Crystals that contain nitrogen compared by densities of states near the Fermi level

Here are 12 crystals that contain nitrogen with their densities of states near the Fermi level. The values come from WC calculations run in FLEUR. The crystal structures were relaxed beforehand with a different method, PBEsol. The mean atomic mass column comes straight from the formula, not from the calculations.

| crystal | structure | mean atomic mass (u) | DOS within 0.2 eV of the Fermi level (states/eV per atom) |
|---|---|---|---|
| Zr3Mo2N5 | R-3m | 53.56 | 0.493 |
| Ti2N | I4_1/amd | 36.58 | 0.415 |
| Ti2AlN | P6_3/mmc | 34.18 | 0.464 |
| TaNbN2 | Pmm2 | 75.47 | 0.066 |
| TiNbVN3 | P3m1 | 38.96 | 0.558 |
| ZrHfAlN3 | I4mm | 56.45 | 0.192 |
| Hf4C3N | R-3m | 95.50 | 0.152 |
| Zr2HfCN2 | P3m1 | 66.83 | 0.285 |
| HfNb3N4 | Pm-3m | 64.15 | 0.435 |
| Sc3MoN | Pm-3m | 48.96 | 1.026 |
| TiNbN2 | C2/m | 42.20 | 0.414 |
| Hf2Nb2SiN5 | Immm | 64.09 | 0.361 |

Sc3MoN has the highest density of states near the Fermi level in the table (1.026 states/eV per atom), and TaNbN2 has the lowest density of states near the Fermi level (0.066 states/eV per atom). Going up in density of states near the Fermi level, the mean atomic mass mostly goes down: a higher density of states near the Fermi level tends to come with a lower mean atomic mass. Zr3Mo2N5 doesn't fit that tendency. Its density of states near the Fermi level is higher than that of Ti2N (0.493 states/eV per atom against 0.415 states/eV per atom), yet its mean atomic mass is higher (53.56 u against 36.58 u). Sc3MoN and Ti2AlN are another exception: Sc3MoN has the higher density of states near the Fermi level (1.026 states/eV per atom against 0.464 states/eV per atom), but its mean atomic mass is higher (48.96 u against 34.18 u).